We begin with a table of 10 point defects in crystals that contain titanium. It shows the defect formation energy and maximum shift of a host atom of each crystal, calculated in SevenNet with SevenNet-l3i5.

| crystal | crystal structure | defect | defect formation energy (eV) | max. shift of a host atom (Å) |
|---|---|---|---|---|
| TiTaAlC | P-3m1 | C vacancy (next to 6 Ta), cell of 31 atoms | 1.93 | 0.04 |
| ZrTi2O | Cmmm | Zr vacancy (4-fold site), cell of 31 atoms | 1.41 | 0.08 |
| Hf3Ti3N4O6 | Cm | Ti-on-Hf antisite (site 2 of 3), cell of 48 atoms | 0.99 | 0.09 |
| Hf3TiC2N2 | R3m | Hf vacancy (site 3 of 3), cell of 31 atoms | 5.44 | 0.13 |
| Ba2ZrTiO6 | Fm-3m | Zr vacancy, cell of 39 atoms | 14.38 | 0.15 |
| TiGa3N4 | Pm-3m | N vacancy (next to 4 Ga and 2 Ti), cell of 31 atoms | 1.81 | 0.15 |
| MgTiO3 | C2/m | O vacancy (4-fold site), cell of 29 atoms | 5.49 | 0.18 |
| ZrTi3O8 | Pm | O vacancy (site 3 of 8), cell of 23 atoms | 5.85 | 0.30 |
| TiCd2SnO6 | R3 | H interstitial, cell of 41 atoms | 0.14 | 0.44 |
| LiTi2O4 | spinel | O interstitial, cell of 29 atoms | -0.87 | 1.07 |

Of the crystals in the table, the Zr vacancy in Ba2ZrTiO6 has the highest defect formation energy, 14.38 eV, and the O interstitial in LiTi2O4 has the lowest, -0.87 eV. We find no clear connection between maximum shift of a host atom and defect formation energy among these crystals. Averaged over the 3 crystals that contain zirconium, the defect formation energy comes to 7.21 eV, compared with 2.13 eV for the others. The defects considered here are neutral, and their energies refer to atoms exchanged with the pure elements.